We calculated the electron affinity, ionisation energy and surface energy of 10 films that contain germanium with PBEsol, using the unnamed code, and collect the values below.

```
crystal	crystal structure	film	electron affinity (eV)	ionisation energy (eV)	surface energy (J/m²)
GeO2(10-11)	P3_121	6.9 Å	6.0	7.723	1.190
Al2SiGeO7(010)	Cm	7.8 Å	4.5	7.412	1.675
MgGeO3(10-11)	R-3	12.3 Å	3.5	5.956	1.699
ZnBeGeSnP4(100)	I-4	8.1 Å	4.3	4.979	1.022
SiGe2Pb(11-20)	P3m1	8.3 Å	4.4	4.652	0.680
Ge2BiSbTe5(010)	Cm	12.1 Å	4.1	4.590	0.213
Sc2GeTe3Se(010)	Imm2	8.7 Å	4.2	4.495	0.383
GeSnSeS(11-20)	R3m	6.0 Å	4.1	4.470	0.418
GeSn4Te5(110)	I4	13.9 Å	3.7	4.352	0.310
SrCoGe2O6(001)	C2/c	10.5 Å	3.8	4.070	0.881
```

In most pairs of crystals, the one with the higher ionisation energy also has the higher surface energy. Ge2BiSbTe5(010) and SrCoGe2O6(001) go against this tendency. Ge2BiSbTe5(010) has the higher ionisation energy (4.590 eV against 4.070 eV), yet its surface energy, 0.213 J/m², is lower than that of SrCoGe2O6(001), 0.881 J/m².

Likewise, GeO2(10-11) has a higher ionisation energy than MgGeO3(10-11) (7.723 eV against 5.956 eV), and still its surface energy is lower: 1.190 J/m² for GeO2(10-11), 1.699 J/m² for MgGeO3(10-11). MgGeO3(10-11) reaches the highest surface energy in the table (1.699 J/m²), while Ge2BiSbTe5(010) has the lowest (0.213 J/m²). Crystals that contain oxygen (4 in the table) reach a mean surface energy of 1.361 J/m², compared with 0.504 J/m² for the rest.